# Crystals of space group R3m: minimum direct gap and effective hole mass

For 12 crystals of space group R3m I ran GLLB-SC calculations in GPAW. The table gives the resulting minimum direct gap and effective hole mass. I relaxed all crystal structures with r2SCAN before these calculations. The mean atomic mass column comes straight from the formula.

| crystal | minimum direct gap (eV) | hole mass (mₑ) | mean atomic mass (u) |
|---|---|---|---|
| SrPH | 3.01 | 0.42 | 39.87 |
| GaAlP2 | 3.00 | 0.30 | 39.66 |
| SrAsH | 2.77 | 0.34 | 54.52 |
| BaPH | 2.46 | 0.43 | 56.44 |
| BaAsH | 2.24 | 0.36 | 71.09 |
| Tl3BiSe3 | 1.98 | 0.49 | 151.29 |
| BaSbH | 1.81 | 0.29 | 86.70 |
| GaAlAs2 | 1.55 | 0.18 | 61.64 |
| ZnHgS2 | 1.23 | 0.29 | 82.52 |
| GeTe | 1.14 | 0.22 | 100.11 |
| Na2Hf3Cl8 | 1.05 | 2.19 | 66.54 |
| CdHgS2 | 0.91 | 0.21 | 94.28 |

Where the mean atomic mass is higher, the minimum direct gap is mostly smaller. Tl3BiSe3 and Na2Hf3Cl8 go against this. Tl3BiSe3 has the higher mean atomic mass (151.29 u against 66.54 u), yet its minimum direct gap is larger: 1.98 eV against 1.05 eV. Mean minimum direct gap: 2.82 eV for the 3 crystals that contain phosphorus, 1.63 eV for the rest. SrPH has the largest minimum direct gap in the table, 3.01 eV. CdHgS2 has the smallest, 0.91 eV. BaPH 2.46 eV, BaAsH 2.24 eV, BaSbH 1.81 eV: one element moves down the periodic table, and the minimum direct gap goes down at each step.